Calculated band gap and mean nearest-neighbour distance of 9 crystals that contain lithium (WC, SIESTA 5.4.2).

```
crystal	structure	band gap (eV)	mean nearest-neighbour distance (Å)
Li2I3	R-3c	0.0	2.86
LiAu	CsCl type	0.0	2.66
LiPd2Sb	Heusler	0.0	2.74
LiAg	P3m1	0.0	2.76
LiHg2Bi	Heusler	0.0	3.12
NaLiCu2Se2	P4mm	0.4	2.64
SrLi4N2	I4_1/amd	0.9	2.08
Li3AlGa2S6	C2/m	1.3	2.49
LiMgF3	cubic perovskite	5.9	2.11
```

The mean nearest-neighbour distance ranges from 2.08 Å for SrLi4N2 to 3.12 Å for LiHg2Bi. Where the band gap is larger, the mean nearest-neighbour distance is mostly smaller. The trend does not hold for Li3AlGa2S6 and SrLi4N2. Li3AlGa2S6 has the larger band gap, 1.3 eV against 0.9 eV, but its mean nearest-neighbour distance is larger, 2.49 Å against 2.08 Å. Measured band gaps are usually larger than those calculated with WC.